## Crystals that contain bismuth, calculated minimum optical phonon frequency, density, volume per atom and maximum zone-centre phonon frequency without LO shift

This record gives calculated minimum optical phonon frequency, density, volume per atom and maximum zone-centre phonon frequency without LO shift for 15 crystals that contain bismuth. The calculations were run in CP2K with LDA.

| crystal | min. optical phonon at Γ (cm⁻¹) | density (g/cm³) | volume per atom (Å³) | max. phonon at Γ, no LO shift (cm⁻¹) |
|---|---|---|---|---|
| CuBiSeO (P4/nmm) | 50 | 9.1 | 16.765 | 430.58 |
| YBiSe2S (R3m) | 53 | 6.3 | 25.812 | 259.96 |
| Ca3Ag3Bi2P (P-6) | 52 | 7.3 | 22.534 | 257.56 |
| NiBi (NiAs type) | 98 | 12.1 | 18.433 | 226.72 |
| CoBi (NiAs type) | 110 | 12.4 | 17.872 | 222.62 |
| BiSbSe3 (Cm) | 36 | 7.2 | 26.185 | 205.02 |
| Bi4Se5S (C2/m) | 44 | 7.8 | 26.793 | 196.09 |
| Bi2Te2S (R-3m) | 42 | 7.8 | 30.151 | 195.79 |
| TiCo2Bi (Heusler) | -72 | 11.2 | 13.940 | 190.24 |
| Bi2SbSe3 (P3m1) | 21 | 7.8 | 27.623 | 186.61 |
| AlIn5Bi6 (P-4m2) | 20 | 9.0 | 28.393 | 186.54 |
| Bi2Sb4Te3Se6 (C2/m) | 43 | 7.0 | 27.911 | 184.78 |
| AgBiAsI (R3m) | 53 | 8.0 | 26.793 | 181.21 |
| In2BiSb (P4mm) | 44 | 8.3 | 28.105 | 138.72 |
| GeBiSbTe4 (I-4m2) | -104 | 6.9 | 31.224 | 111.06 |

A larger volume per atom mostly went together with a lower maximum zone-centre phonon frequency without LO shift. Against the tendency, YBiSe2S shows a larger volume per atom than TiCo2Bi (25.812 Å³ vs. 13.940 Å³), while its maximum zone-centre phonon frequency without LO shift is higher (259.96 cm⁻¹ vs. 190.24 cm⁻¹). Averaged over the 3 crystals that contain tellurium, the volume per atom was 29.762 Å³. For the rest it was 23.271 Å³. The largest volume per atom in the table belonged to GeBiSbTe4, at 31.224 Å³, and the smallest to TiCo2Bi, at 13.940 Å³.

LDA usually gave volumes slightly smaller than measured, and therefore densities slightly too high. In the phonon table, imaginary frequencies were recorded as negative values. Any such value indicated that the structure was not stable in the form calculated.